### Volumes per atom for a set of crystals of three elements

The table below lists the volumes per atom of 21 crystals of three elements, as calculated with SevenNet-l3i5+D3(BJ) in SevenNet. It should be noted that the mean atomic mass is taken from the formula rather than from the calculations.

```
crystal   structure  volume per atom (Å³)  mean atomic mass (u)
MgH2O2        P-3m1                 7.931                 11.66
Si2N2O       Cmc2_1                11.904                 20.04
AlPO4           I-4                15.197                 20.33
CaHBr        P4/nmm                19.175                 40.33
Mg4Se3S       Pm-3m                19.299                 45.77
HfTiO4       Pmn2_1                18.767                 48.39
TaNbO5         I4mm                19.319                 50.55
MgSiAs2       I-42d                23.130                 50.56
HfTiS4         P2/m                19.808                 59.10
Ga8Se5S3         Cm                23.381                 65.55
SbBrO        P4/nmm                20.017                 72.55
Hf3SnS8       P-3m1                21.764                 75.89
Ga2CdSe4        I-4                25.603                 81.11
Ca4Bi2O      I4/mmm                25.757                 84.90
BiSbS3          R3m                24.000                 85.38
HfPbO3         P4mm                14.261                 86.74
SbSI           Pnma                28.915                 93.57
InAlSb2      Pmn2_1                31.828                 96.33
HfSeS          P3m1                23.010                 96.51
ZnHgSe2         R3m                26.041                105.98
HgCdTe2       P-4m2                34.968                142.05
```

- HgCdTe2 is found to have the largest volume per atom in the table (34.968 Å³), while MgH2O2 has the smallest (7.931 Å³).
- A higher mean atomic mass tends to go with a larger volume per atom in this table.
- This does not hold for HfPbO3 and MgSiAs2. The mean atomic mass of HfPbO3 is higher (86.74 u against 50.56 u), but its volume per atom is smaller (14.261 Å³ against 23.130 Å³).
- Averaged over the 8 crystals that contain oxygen, the volume per atom is 16.644 Å³, and averaged over the others, 24.686 Å³.